### Calculated volume per atom and density of crystals that contain oxygen

Calculations with revPBE, run in VASP, supplied the volume per atom and density of the 7 crystals that contain oxygen collected in the table below. The mean atomic mass listed in the table is not a result of the calculations. It follows directly from the chemical formula.

```json
[
  {"crystal": "CoO (rock salt)", "volume per atom (Å³)": 9.8, "density (g/cm³)": 6.36, "mean atomic mass (u)": 37.5},
  {"crystal": "MgO2 (Pa-3)", "volume per atom (Å³)": 10.0, "density (g/cm³)": 3.12, "mean atomic mass (u)": 18.8},
  {"crystal": "SrVO3 (cubic perovskite)", "volume per atom (Å³)": 11.8, "density (g/cm³)": 5.27, "mean atomic mass (u)": 37.3},
  {"crystal": "PbO2 (fluorite)", "volume per atom (Å³)": 13.5, "density (g/cm³)": 9.82, "mean atomic mass (u)": 79.7},
  {"crystal": "CaO (rock salt)", "volume per atom (Å³)": 14.5, "density (g/cm³)": 3.20, "mean atomic mass (u)": 28.0},
  {"crystal": "PbO2 (rutile)", "volume per atom (Å³)": 15.2, "density (g/cm³)": 8.72, "mean atomic mass (u)": 79.7},
  {"crystal": "CdO (wurtzite)", "volume per atom (Å³)": 17.6, "density (g/cm³)": 6.07, "mean atomic mass (u)": 64.2}
]
```

The highest density in the table belongs to PbO2 (fluorite), at 9.82 g/cm³, while MgO2 sits at the other end with 3.12 g/cm³. In most cases, the crystals with the higher mean atomic mass are also the ones with the higher density. The trend does not always hold. CdO has a higher mean atomic mass than CoO (64.2 u against 37.5 u), yet its density is lower: 6.07 g/cm³ compared with 6.36 g/cm³. Although its atoms are heavier, CdO is less dense than CoO. The reason is simply that they take up more room, with a volume per atom of 17.6 Å³ compared with 9.8 Å³.